Here we compare 15 crystals that contain antimony in terms of their formation energy, density and mean nearest-neighbour distance. The values were computed with PBEsol, using the unnamed code. Unlike the other columns, the mean atomic mass is not calculated but read off from the formula.

| crystal | formation energy (eV/atom) | density (g/cm³) | mean nearest-neighbour distance (Å) | mean atomic mass (u) |
|---|---|---|---|---|
| In3Ag3BiSb (Pmm2) | 0.076 | 8.831 | 2.9103 | 124.9 |
| Sn2Sb (P2) | 0.006 | 7.279 | 3.0438 | 119.7 |
| Ge2BiSb3Te2Se6 (Cm) | −0.150 | 6.121 | 2.6851 | 103.5 |
| Ga2In4Sb5P (P3m1) | −0.075 | 5.534 | 2.6631 | 103.2 |
| In4BSb3As2 (R3m) | 0.121 | 5.721 | 2.5691 | 98.5 |
| Ge2BiSb3Se8 (Cm) | −0.198 | 5.985 | 2.6246 | 96.5 |
| GaSb (zinc blende) | −0.123 | 5.572 | 2.6463 | 95.7 |
| ZnSb (Pbca) | 0.010 | 6.540 | 2.6375 | 93.6 |
| Al2GaIn2Sb4As (C2) | −0.117 | 5.113 | 2.6435 | 91.5 |
| In4SbAsP2 (Pmm2) | −0.140 | 5.279 | 2.6069 | 89.7 |
| MgSb2 (I4/mcm) | −0.056 | 6.013 | 2.9140 | 89.3 |
| In6SbP5 (Cm) | −0.160 | 4.988 | 2.5650 | 80.5 |
| Al4GaSbAs4 (R3m) | −0.346 | 4.155 | 2.4710 | 59.9 |
| ScZn2SbO6 (Fm-3m) | −1.388 | 5.344 | 2.1119 | 39.3 |
| K2NbSbO6 (Pmm2) | −2.093 | 5.111 | 2.1259 | 38.9 |

On the whole, the mean nearest-neighbour distance is larger in crystals whose mean atomic mass is higher, although not in every case. The tendency breaks down for In4BSb3As2 and MgSb2: In4BSb3As2 has the higher mean atomic mass of the two (98.5 u against 89.3 u), yet its mean nearest-neighbour distance (2.5691 Å) is smaller than that of MgSb2 (2.9140 Å). Of the crystals in the table, Sn2Sb has the largest mean nearest-neighbour distance, at 3.0438 Å, and ScZn2SbO6 the smallest, at 2.1119 Å.

It should be kept in mind that some of these crystals exist only on paper. The calculations do not show whether each of them can actually be made.